# Table of density of states near the Fermi level, surface energy, work function and mean nearest-neighbour distance for films with (0001) faces

Calculated here with WC in SIESTA: density of states near the Fermi level, surface energy, work function and mean nearest-neighbour distance of 6 films with (0001) faces, one row per crystal.

| crystal | crystal structure | film | DOS within 0.2 eV of the Fermi level (states/eV per atom) | surface energy (J/m²) | work function (eV) | mean nearest-neighbour distance (Å) |
|---|---|---|---|---|---|---|
| Ti2O3(0001) | R-3c | 6.9 Å | 1.2 | 2.0 | 2.64 | 1.91 |
| Fe3Ni2(0001) | R-3m | 8.1 Å | 1.3 | 2.9 | 3.41 | 2.32 |
| CoNi2(0001) | P-3m1 | 18.0 Å | 1.2 | 2.5 | 4.88 | 2.43 |
| Li3Ag(0001) | P6_3/mmc | 4.6 Å | 0.5 | 0.8 | 3.05 | 2.65 |
| Ag3Sn(0001) | P6_3/mmc | 9.5 Å | 0.3 | 0.8 | 4.38 | 2.93 |
| Pb(0001) | hcp | 8.8 Å | 0.9 | 0.5 | 3.89 | 3.50 |

Range of mean nearest-neighbour distance: from 1.91 Å for Ti2O3(0001) up to 3.50 Å for Pb(0001). Crystals with a larger mean nearest-neighbour distance tend to have a lower surface energy, though not in every case. An exception is Fe3Ni2(0001) against Ti2O3(0001). Its mean nearest-neighbour distance is larger (2.32 Å against 1.91 Å), yet its surface energy is higher (2.9 J/m² against 2.0 J/m²).